### Mean nearest-neighbour distance and formation energy of crystals that contain molybdenum from calculation

We calculate the mean nearest-neighbour distance and formation energy of 10 crystals that contain molybdenum with LDA, using CP2K, and collect the results in the table below. The mean atomic mass is not a result of the calculations. It follows directly from the formula.

| crystal | mean nearest-neighbour distance (Å) | formation energy (eV/atom) | mean atomic mass (u) |
|---|---|---|---|
| ZrCr2MoN4 (P3m1) | 2.06 | -1.0635 | 43 |
| MoN (P6_3/mmc) | 2.14 | -0.8471 | 55 |
| AlMoB (Cmcm) | 2.13 | -0.5058 | 45 |
| ZrTiMo2C4 (C2/m) | 2.13 | -0.4864 | 47 |
| Mo4Te4Se3S (Cm) | 2.55 | -0.4717 | 97 |
| TiVMo2Te8 (Pm) | 2.70 | -0.3300 | 109 |
| VMoSi2Ge2 (Aem2) | 2.57 | -0.3091 | 58 |
| ZrMoH (Amm2) | 1.99 | -0.2289 | 63 |
| VMoGe4 (Cmme) | 2.62 | -0.1757 | 73 |
| Mo4Te3 (R-3m) | 2.65 | 0.4668 | 110 |

In general, a higher mean atomic mass goes with a larger mean nearest-neighbour distance in this table. Compare ZrMoH and AlMoB: the mean atomic mass is 63 u for ZrMoH and 45 u for AlMoB, while the mean nearest-neighbour distance is 1.99 Å and 2.13 Å. So ZrMoH has the higher mean atomic mass but a smaller mean nearest-neighbour distance. Of all entries, TiVMo2Te8 shows the largest mean nearest-neighbour distance (2.70 Å) and ZrMoH the smallest (1.99 Å).